Below are calculated values of formation energy, net spin moment per atom and density for 16 crystals that contain manganese. The calculations used PBE in VASP 6.6.1. With PBE, calculated volumes are usually a little above measured ones. This makes the densities a little too low.

<table>
<tr><th>crystal</th><th>formation energy (eV/atom)</th><th>net moment per atom (μB)</th><th>density (g/cm³)</th></tr>
<tr><td>SrMnFeAsO6 (R3)</td><td>−1.7144</td><td>0.20</td><td>4.972</td></tr>
<tr><td>Na2MnZnO4 (P-6m2)</td><td>−1.3374</td><td>0.36</td><td>3.637</td></tr>
<tr><td>MnAs2O6 (P-31m)</td><td>−1.2817</td><td>0.56</td><td>5.102</td></tr>
<tr><td>MnZnPb2O4 (P4/mmm)</td><td>−1.0693</td><td>0.00</td><td>7.922</td></tr>
<tr><td>MnCu2SnO4 (I-42m)</td><td>−0.9131</td><td>0.58</td><td>5.601</td></tr>
<tr><td>Mn2P (P-62m)</td><td>−0.5439</td><td>1.16</td><td>6.744</td></tr>
<tr><td>Mn2ZnSe4 (spinel)</td><td>−0.4986</td><td>1.13</td><td>5.345</td></tr>
<tr><td>Mn6TeSe5 (R32)</td><td>−0.4068</td><td>0.00</td><td>5.924</td></tr>
<tr><td>BaMnPbBi (Imm2)</td><td>−0.2297</td><td>0.02</td><td>7.650</td></tr>
<tr><td>Mn2TeSe (P3m1)</td><td>−0.1976</td><td>2.48</td><td>4.520</td></tr>
<tr><td>Zr2MnAl (Heusler)</td><td>−0.1946</td><td>0.03</td><td>6.146</td></tr>
<tr><td>Mn3Ni3Ge2 (Amm2)</td><td>−0.1268</td><td>0.83</td><td>8.434</td></tr>
<tr><td>Mn2FeNi9 (P4/mmm)</td><td>−0.1141</td><td>1.25</td><td>8.498</td></tr>
<tr><td>MnFeNi9Pt (P3m1)</td><td>−0.0829</td><td>1.00</td><td>9.940</td></tr>
<tr><td>Mn3Fe5Pt2 (R-3m)</td><td>0.0722</td><td>1.84</td><td>11.048</td></tr>
<tr><td>Mn2ZnAg (P4/mmm)</td><td>0.2018</td><td>1.76</td><td>7.785</td></tr>
</table>

Of all entries, Mn3Fe5Pt2 shows the highest density (11.048 g/cm³). The lowest density belongs to Na2MnZnO4 (3.637 g/cm³). A higher formation energy usually goes with a higher density here. This is a tendency, not a strict rule. Mn2TeSe has a higher formation energy than MnZnPb2O4, at −0.1976 eV/atom against −1.0693 eV/atom. Yet its density is lower, at 4.520 g/cm³ against 7.922 g/cm³.